Below are 16 gallium-doped crystals. For each, change in volume per atom and distance to the site's neighbours were computed with r2SCAN in VASP.

| crystal | crystal structure | defect | change in volume (%) | mean distance to neighbours (Å) |
|---|---|---|---|---|
| Ge5C | I-4m2 | Ga-doped, cell of 30 atoms | 3.593 | 2.5190 |
| Mg2ZnO3 | P-3m1 | Ga-doped, cell of 24 atoms | 2.110 | 2.1564 |
| MnGeO3 | R-3 | Ga-doped, cell of 40 atoms | 0.577 | 2.1691 |
| CaSi2 | R-3m | Ga-doped, cell of 48 atoms | 0.564 | 2.4834 |
| TiTaSi2 | P-6m2 | Ga-doped, cell of 36 atoms | 0.425 | 2.8085 |
| Si7Sn | P-43m | Ga-doped, cell of 32 atoms | 0.405 | 2.4165 |
| Zn3CdO4 | Pm | Ga-doped, cell of 32 atoms | 0.355 | 1.8735 |
| AlRu2Mo | Heusler | Ga-doped, cell of 32 atoms | 0.082 | 2.6397 |
| Si7Ge | P-43m | Ga-doped, cell of 32 atoms | 0.070 | 2.3850 |
| MgHg3Te4 | I-42m | Ga-doped, cell of 32 atoms | -0.043 | 2.7088 |
| AlInAsP | P3m1 | Ga-doped, cell of 36 atoms | -0.097 | 2.4629 |
| Pt | hcp | Ga-doped, cell of 36 atoms | -0.288 | 2.7609 |
| Mg2Ge | antifluorite | Ga-doped, cell of 48 atoms | -0.355 | 2.7059 |
| K2Sn2O3 | R-3m | Ga-doped, cell of 28 atoms | -0.931 | 1.8676 |
| KSnAs | P6_3mc | Ga-doped, cell of 24 atoms | -1.211 | 2.5333 |
| InSnO4 | I-4m2 | Ga-doped, cell of 30 atoms | -1.647 | 1.9756 |

In this table the distance to the site's neighbours neither rises nor falls with the change in volume per atom in any clear way.